## Degree of spin polarisation near the Fermi level and density of states near the Fermi level for a set of crystals of the NiAs type

We report calculated degree of spin polarisation near the Fermi level and density of states near the Fermi level for 6 crystals of the NiAs type. Calculations used PBEsol in SIESTA.

| crystal | degree of spin polarisation (%) | DOS within 0.2 eV of the Fermi level (states/eV per atom) |
|---|---|---|
| MnSb | 14 | 0.63 |
| FePd | 65 | 0.80 |
| FeAs | 39 | 0.95 |
| FeTe | 37 | 1.04 |
| FeSe | 46 | 1.04 |
| TiCu | 32 | 1.60 |

The degree of spin polarisation near the Fermi level of FePd, 65 %, is the maximum of the set. The minimum, 14 %, belongs to MnSb. The data give no consistent trend linking degree of spin polarisation near the Fermi level to density of states near the Fermi level.